## Crystals of space group P4/m and their band gap and formation energy

Listed below are 19 crystals of space group P4/m together with their band gap and formation energy. These values were obtained from calculations with PBEsol performed in GPAW. The column for the mean atomic mass was determined by the formula of each compound, not by the calculations.

| crystal | mean atomic mass (u) | band gap (eV) | formation energy (eV/atom) |
|---|---|---|---|
| Sr4ZrHf3O12 | 58.46 | 3.948 | −3.40 |
| Sr4Zr3HfO12 | 49.73 | 3.755 | −3.39 |
| Sr2ZrHfO6 | 54.09 | 3.416 | −3.39 |
| Sr2HfTiO6 | 49.76 | 2.447 | −3.30 |
| Sr2ZrNbO6 | 45.54 | 0.000 | −3.14 |
| Sr2TiSnO6 | 43.78 | 2.647 | −2.76 |
| Na2TaNbO6 | 41.58 | 1.920 | −2.62 |
| Sr2ZrPbO6 | 56.97 | 1.538 | −2.57 |
| HfSnPb2O6 | 80.76 | 2.261 | −2.01 |
| HfCd2SnO6 | 61.80 | 1.014 | −1.90 |
| HfGe2SnO6 | 53.85 | 1.574 | −1.76 |
| Cs2SnPbBr6 | 107.12 | 0.932 | −1.39 |
| LaYB4C4 | 31.91 | 0.000 | −0.47 |
| LaScB4C4 | 27.51 | 0.000 | −0.39 |
| CaZrB4C4 | 22.26 | 0.000 | −0.37 |
| SrZrB4C4 | 27.01 | 0.000 | −0.30 |
| SrHfB4C4 | 35.74 | 0.000 | −0.25 |
| CaTiB4C4 | 17.92 | 0.000 | −0.23 |
| SrTiB4C4 | 22.68 | 0.000 | −0.15 |

The 7 crystals that contain boron had a mean band gap of 0.000 eV, against 2.121 eV for the others. Crystals with a larger band gap generally had a lower formation energy. An exception to this tendency was HfGe2SnO6: its band gap was larger than that of Sr2ZrNbO6 (1.574 eV against 0.000 eV), yet its formation energy was higher (−1.76 eV/atom against −3.14 eV/atom). Calculations with PBEsol generally underestimate band gaps relative to measurement.